The table lists the band gaps of 16 crystals of two elements, calculated with rSCAN in GPAW. Prior to these calculations, the structures were relaxed with r2SCAN+D3(BJ). No calculation enters the mean atomic mass, which is fixed by the chemical formula.

<table>
<tr><th>crystal</th><th>structure</th><th>band gap (eV)</th><th>mean atomic mass (u)</th></tr>
<tr><td>TiS2</td><td>Pa-3</td><td>0.00</td><td>37</td></tr>
<tr><td>SnS2</td><td>CdI2 type</td><td>1.74</td><td>61</td></tr>
<tr><td>InS</td><td>P6_3/mmc</td><td>1.24</td><td>73</td></tr>
<tr><td>Te2C</td><td>Pa-3</td><td>1.44</td><td>89</td></tr>
<tr><td>CdSe</td><td>P6_3/mmc</td><td>0.66</td><td>96</td></tr>
<tr><td>CdSe</td><td>rock salt</td><td>0.00</td><td>96</td></tr>
<tr><td>GaTe</td><td>P6_3/mmc</td><td>0.51</td><td>99</td></tr>
<tr><td>PI3</td><td>P6_3</td><td>2.21</td><td>103</td></tr>
<tr><td>TaSe2</td><td>R-3m</td><td>0.00</td><td>113</td></tr>
<tr><td>AsI3</td><td>P6_3</td><td>2.20</td><td>114</td></tr>
<tr><td>InTe</td><td>P6_3/mmc</td><td>0.68</td><td>121</td></tr>
<tr><td>SbI3</td><td>P6_3</td><td>1.91</td><td>126</td></tr>
<tr><td>HfTe2</td><td>CdI2 type</td><td>0.00</td><td>145</td></tr>
<tr><td>HgI</td><td>I4/mmm</td><td>1.80</td><td>164</td></tr>
<tr><td>HgI</td><td>wurtzite</td><td>0.00</td><td>164</td></tr>
<tr><td>HgI</td><td>zinc blende</td><td>0.00</td><td>164</td></tr>
</table>

In the series PI3 2.21 eV, AsI3 2.20 eV, SbI3 1.91 eV, the band gap falls at each step down the group. No systematic trend connects the mean atomic mass with the band gap in the table. TaSe2 and AsI3 are close in mean atomic mass (113 u versus 114 u) but differ clearly in band gap (0.00 eV versus 2.20 eV).